Below are 6 crystals of space group P4/mmm that contain silicon. Their maximum atomic spin moments were computed at the PBEsol level with FLEUR MaX-R8.1. The calculations do not produce the mean atomic mass. That value is fixed by the composition of each crystal.

| crystal | max. spin moment of an atom (μB) | mean atomic mass (u) |
|---|---|---|
| CoSi2 | 0.118 | 38.4 |
| SrFeSiO2 | 2.293 | 40.7 |
| Co5Si3Ge2 | 0.522 | 52.4 |
| Mn2GaCo4Si | 2.854 | 55.4 |
| Fe2Ni2Pd5Si | 2.915 | 78.9 |
| Mn2AuSi | 2.355 | 83.7 |

Next we compare the maximum atomic spin moment with the mean atomic mass. Crystals with a larger maximum atomic spin moment mostly have a higher mean atomic mass as well. An example against the trend is SrFeSiO2 compared with Co5Si3Ge2. With 2.293 μB against 0.522 μB, SrFeSiO2 has the larger maximum atomic spin moment. Its mean atomic mass, however, is lower: 40.7 u against 52.4 u. Look at the column for the maximum atomic spin moment. Its largest entry, 2.915 μB, is that of Fe2Ni2Pd5Si. Its smallest entry, 0.118 μB, is that of CoSi2.